The following table summarizes calculated maximum atomic spin moment and bulk modulus for 8 crystals that contain fluorine. The calculations employed PBEsol as implemented in the unnamed code.

```
crystal                    max. spin moment of an atom (μB)  bulk modulus (GPa)
FeTeO4F (C2/c)                                        3.793                  42
Sr2ScMnO5F (Pmmm)                                     2.336                 147
CaMnF6 (Fm-3m)                                        2.466                  62
Na2AlNiF7 (Imma)                                      1.649                  69
MnCoF4 (Cmmm)                                         4.161                 102
RbMnF3 (cubic perovskite)                             4.094                  69
MnNiF6 (R-3)                                          2.582                  37
NaLiCr2F8 (Immm)                                      2.315                  48
```

Among the crystals considered, Sr2ScMnO5F has the highest bulk modulus (147 GPa), while MnNiF6 has the lowest (37 GPa). For the crystals listed, the bulk modulus shows no evident dependence on the maximum atomic spin moment. A similar maximum atomic spin moment does not imply a similar bulk modulus, as the case of Sr2ScMnO5F (2.336 μB, 147 GPa) and NaLiCr2F8 (2.315 μB, 48 GPa) shows.